For 11 films that contain sulfur, the ionisation energy, electron affinity and band gap were calculated with r2SCAN using VASP and are given below. Before these calculations, all structures had been relaxed with PBE.

```
crystal	crystal structure	film	ionisation energy (eV)	electron affinity (eV)	band gap (eV)
KYS2(11-20)	R-3m	4.1 Å	5.59	2.04	3.556
ZnS(11-20)	R3m	5.8 Å	6.44	3.30	3.135
ZnCdSeS(11-20)	P3m1	6.1 Å	6.18	3.76	2.425
Cd5Te4S(11-20)	R3m	6.9 Å	5.64	3.81	1.835
CdS(110)	zinc blende	18.7 Å	6.26	4.52	1.741
Mg4ZnS5(100)	C2/m	21.2 Å	5.20	3.48	1.727
SnS(010)	Pnma	6.0 Å	5.32	4.34	0.978
Ge3TeSeS(010)	Cm	10.0 Å	5.14	4.28	0.856
CrAgS2(11-20)	R3m	7.1 Å	5.40	4.90	0.499
LiCrSeS(11-20)	R3m	7.2 Å	5.07	4.69	0.376
Al2CS(11-20)	R3m	5.2 Å	4.53	4.24	0.296
```

In this set, Al2CS(11-20) has the lowest ionisation energy, 4.53 eV, and ZnS(11-20) the highest, 6.44 eV. As a tendency, the ionisation energy is higher for the crystals with a larger band gap. KYS2(11-20) does not follow this tendency: its band gap is larger than that of CdS(110) (3.556 eV compared with 1.741 eV), yet its ionisation energy is lower (5.59 eV compared with 6.26 eV). Another case is Mg4ZnS5(100), whose band gap (1.727 eV) is larger than that of CrAgS2(11-20) (0.499 eV), while its ionisation energy (5.20 eV) is lower than that of CrAgS2(11-20) (5.40 eV). A mean ionisation energy of 6.03 eV is found for the 3 crystals that contain cadmium, against 5.34 eV for the remaining ones.